This table reports calculated band gaps for 8 crystals of space group P3m1 that contain selenium. The calculations were made with r2SCAN in GPAW. Before these calculations, I relaxed the crystal structures with PBE. The mean atomic mass in the table is not a result of the calculations but follows from the chemical formula.

```
crystal     mean atomic mass (u)  band gap (eV)
CdPbTeSe                  131.55           1.00
ZnHgSeS                    94.25           0.63
ZnCdSe2                    83.93           1.12
Hg3TeSeS                  140.07           0.00
Cd3SeS2                    80.05           1.08
Hg6TeSe4S                 139.92           0.00
GaAuSe2                   106.16           0.00
K3CrAgSeO8                 34.58           2.61
```

A higher mean atomic mass usually goes with a smaller band gap in this table. Compared with ZnHgSeS, CdPbTeSe has a higher mean atomic mass, 131.55 u against 94.25 u. Its band gap, however, is larger: 1.00 eV for CdPbTeSe and 0.63 eV for ZnHgSeS.